The longitudinal speed of sound, Young's modulus and maximum zone-centre phonon frequency without LO shift below were calculated for 12 crystals of space group Pmmm with MEAM, using LAMMPS.

```
crystal      longitudinal speed of sound (km/s)  Young's modulus (GPa)  max. phonon at Γ, no LO shift (cm⁻¹)
MnFeNi2                                   5.706                    183                                   270
CoCu3                                     5.179                    156                                   237
Fe2Co3Ni3                                 6.181                    239                                   302
MnFe2Co2Ni7                               5.941                    222                                   301
MnCoNi2                                   5.726                    191                                   292
Mn3Fe9Co4                                 6.008                    203                                   297
Mn3Co2Ni7                                 5.699                    193                                   308
Fe2CoNi5                                  6.048                    238                                   305
MnCo3                                     5.749                    193                                   246
Mn2CoNi5                                  5.695                    193                                   310
Mn2FeNi5                                  5.620                    182                                   306
Ni3Pd                                     5.437                    200                                   285
```

The longitudinal speed of sound is highest for Fe2Co3Ni3, at 6.181 km/s, and lowest for CoCu3, at 5.179 km/s. By and large, the crystals with the higher Young's modulus are also those with the higher longitudinal speed of sound. Against this tendency, the Young's modulus of Ni3Pd exceeds that of MnFeNi2 (200 GPa against 183 GPa), while its longitudinal speed of sound is lower: 5.437 km/s against 5.706 km/s. For the 6 crystals that contain iron, the mean longitudinal speed of sound comes to 5.917 km/s. The remaining crystals give 5.581 km/s.